Below are Poisson's ratio, longitudinal speed of sound and elastic constant C33 of 14 crystals of three elements. They come from Stillinger-Weber calculations run in LAMMPS.

```
crystal   structure  Poisson's ratio  longitudinal speed of sound (km/s)  C33 (GPa)
Hg3SeS2        P3m1            0.341                                3.41         98
Hg2TeSe       P-4m2            0.345                                2.88         63
ZnHg3Te4      P-4m2            0.345                                2.94         60
Hg2TeSe        P3m1            0.345                                2.88         73
Cd6Se5S        P3m1            0.251                                4.19        105
Zn2CdSe3       P3m1            0.293                                4.31         97
Hg5Se2S3      I-4m2            0.341                                3.37         83
CdZnS2        I-42d            0.295                                5.09        108
Cd2HgTe3       P3m1            0.315                                3.17         71
Cd2TeSe       P-4m2            0.281                                3.70         74
Zn2CdTe3       P3m1            0.318                                3.66         76
Cd4TeSe3       P3m1            0.270                                3.84         93
Zn2TeSe       P-4m2            0.315                                4.64        102
ZnCd2Se3       P3m1            0.279                                4.17         96
```

As a tendency, a higher elastic constant C33 goes with a higher longitudinal speed of sound. One exception involves Hg3SeS2 and Cd4TeSe3. Of the two, Hg3SeS2 has the higher elastic constant C33, 98 GPa to 93 GPa. Its longitudinal speed of sound, at 3.41 km/s, is lower than the 3.84 km/s of Cd4TeSe3. The elastic constant C33 decreases steadily along Zn2TeSe 102 GPa, Cd2TeSe 74 GPa, Hg2TeSe (P-4m2) 63 GPa. Only one element changes, going down its group.